For 10 crystals of space group Pmmm, we collect here the formation energy, density and mean nearest-neighbour distance as obtained from PBEsol calculations carried out in GPAW 26.7.0. Note that the mean atomic mass is determined by the composition, not by the calculations.

```
crystal     formation energy (eV/atom)  density (g/cm³)  mean nearest-neighbour distance (Å)  mean atomic mass (u)
Hg4SeS3                        -0.1086            9.625                               2.7319                 122.2
SiGeSn2Te8                      0.1866            5.942                               2.7698                 113.2
ZrNbSiGe                       -0.4773            6.968                               2.6702                  71.2
Zr2TaNbSi4                     -0.4705            7.181                               2.6534                  71.1
ZnGaCu                         -0.0015            7.018                               2.4845                  66.2
ZrTaV2Si4                      -0.3576            6.876                               2.5408                  60.8
Ti2ZnSi                        -0.4613            5.460                               2.7069                  47.3
SiGeSnPbO8                     -1.5912            7.008                               1.9159                  46.2
GeSnO4                         -1.6854            6.511                               1.9531                  42.6
Ti2TaNbB8                      -0.9583            7.239                               1.9737                  38.0
```

In most cases, a crystal with a larger mean nearest-neighbour distance than another also has a higher mean atomic mass. Not every pair follows this pattern. Although Ti2ZnSi has a larger mean nearest-neighbour distance than Zr2TaNbSi4, 2.7069 Å versus 2.6534 Å, its mean atomic mass of 47.3 u is lower than that of Zr2TaNbSi4, which is 71.1 u. Likewise, Ti2TaNbB8 has a larger mean nearest-neighbour distance than SiGeSnPbO8 (1.9737 Å and 1.9159 Å, respectively), but the mean atomic mass of Ti2TaNbB8 is lower: 38.0 u, compared with 46.2 u for SiGeSnPbO8. The crystals Hg4SeS3 and Ti2ZnSi have nearly the same mean nearest-neighbour distance, 2.7319 Å and 2.7069 Å, yet their mean atomic masses differ clearly, at 122.2 u and 47.3 u. Of all entries, SiGeSn2Te8 shows the largest mean nearest-neighbour distance and SiGeSnPbO8 the smallest.